VASP 6.6.1 calculations with r2SCAN gave the band gaps of the 12 crystals that contain sulfur in the table. The calculations use structures relaxed previously with PBE. The mean atomic mass is taken from the formula, not computed.

```
crystal        structure  band gap (eV)  mean atomic mass (u)
FeS          zinc blende          0.000                 43.95
Ag2SnPbS4           C2/m          0.000                 83.74
In8Te6SeS           Cmm2          0.242                112.20
PbSnS2              R-3m          0.159                 97.51
TiBi2S6             Fdd2          1.357                 73.13
LaAsS3            P2_1/m          1.696                 62.00
CoCu2SiS4          I-42m          0.239                 42.79
Mg3SeS2            P-3m1          2.596                 36.00
Ta3SbS10            P4mm          0.000                 70.37
Pb8Te3Se3S2         Pmm2          0.717                146.34
CoMo2S4             C2/m          0.000                 54.15
Cu2ZnSnS4         Pmn2_1          0.269                 54.93
```

In8Te6SeS and CoCu2SiS4 have nearly the same band gap (0.242 eV and 0.239 eV) but clearly different mean atomic masses (112.20 u and 42.79 u). Here the band gap gives no clear indication of the mean atomic mass. Averaged over the 3 crystals that contain selenium, the band gap is 1.185 eV, against 0.413 eV for the rest. Whether each of these crystals can actually be made is not settled by such calculations, and some are purely hypothetical.